Data on band gaps for crystals that contain magnesium

The table below holds the band gaps of 10 crystals that contain magnesium, obtained from vdW-DF-cx calculations performed in VASP. The crystal structures were relaxed beforehand with r2SCAN. The mean atomic mass requires no calculation, as the formula determines it.

```
crystal            band gap (eV)  mean atomic mass (u)
MgSnPb2Te4 (P2/m)          0.178                 133.5
Y2MgAg2Sn (P3m1)           0.000                  89.4
YMgAg (P6_3/mmc)           0.000                  73.7
Mg2TeSe (I-42d)            2.343                  63.8
Mg2GaIn3O8 (R-3m)          2.082                  42.2
MgZn3F8 (Immm)             4.148                  31.0
MgZnF4 (I4_1md)            4.770                  27.6
Mg3ZnF8 (Immm)             5.649                  24.2
MgF2 (P4_2/mnm)            7.266                  20.8
MgHCl (P6_3/mmc)           3.206                  20.3
```

A higher mean atomic mass mostly goes with a smaller band gap. Compared with MgHCl, MgZnF4 has a higher mean atomic mass, 27.6 u against 20.3 u, and nevertheless a larger band gap, 4.770 eV against 3.206 eV.